We calculated the maximum atomic spin moment and density of states near the Fermi level of 7 crystals of three elements with LAK, using VASP. The values are collected below. Structure relaxation was done earlier, with PBE+D3(BJ). Unlike the other columns, the mean atomic mass needs no calculation and follows from the formula.

| crystal | max. spin moment of an atom (μB) | DOS within 0.2 eV of the Fermi level (states/eV per atom) | mean atomic mass (u) |
|---|---|---|---|
| TaFeS4 (P-6m2) | 2.5 | 0.535 | 60.84 |
| VPtTe4 (P2/m) | 1.9 | 0.392 | 126.07 |
| TiVS4 (P-3m1) | 1.1 | 0.198 | 37.84 |
| VPtSe4 (P2/m) | 1.6 | 0.457 | 93.65 |
| MoAsF (P-6m2) | 0.4 | 0.662 | 63.29 |
| VBiSe4 (P-6m2) | 1.3 | 0.419 | 95.97 |
| VWSe4 (P-6m2) | 1.1 | 0.090 | 91.78 |

Knowing the density of states near the Fermi level of a crystal in this table says little about its maximum atomic spin moment. MoAsF has the highest density of states near the Fermi level, at 0.662 states/eV per atom. VWSe4 has the lowest, at 0.090 states/eV per atom.